For 11 crystals of 5 elements, the band gaps were calculated with MS2 using GPAW. The results are given in the table below. Before the properties were calculated, each structure had been relaxed at the PBEsol level. The mean atomic mass was not calculated but followed directly from the formula of each crystal.

| crystal | mean atomic mass (u) | band gap (eV) |
|---|---|---|
| BaSrZrHfO6 (F-43m) | 59 | 3.77 |
| Li3AlGa2S3O3 (P1) | 28 | 2.88 |
| ZnCdWMoO8 (P2) | 49 | 2.62 |
| KLiTaNbO6 (F-43m) | 42 | 2.15 |
| TaNbAl2Pb4O12 (I4/mmm) | 67 | 1.25 |
| CsKInAgCl6 (F-43m) | 61 | 1.21 |
| CsRbSiI5Br (Imm2) | 107 | 0.58 |
| Ti2CoCu2Pt2Ru (Pmmm) | 97 | 0.00 |
| Si4GeSn2PbC4 (Cm) | 56 | 0.00 |
| Ni2AgAuPd2Sn2 (P3m1) | 109 | 0.00 |
| ZrHfV2Si2Ge2 (Pmm2) | 72 | 0.00 |

- Grouping the crystals showed that the 5 that contain oxygen had an average band gap of 2.53 eV, while the remaining ones had an average of 0.30 eV.
- Crystals with a larger band gap generally had a lower mean atomic mass, although the trend was not strict.
- Compared with KLiTaNbO6, BaSrZrHfO6 had a larger band gap (3.77 eV against 2.15 eV) but a higher mean atomic mass (59 u against 42 u), contrary to the trend.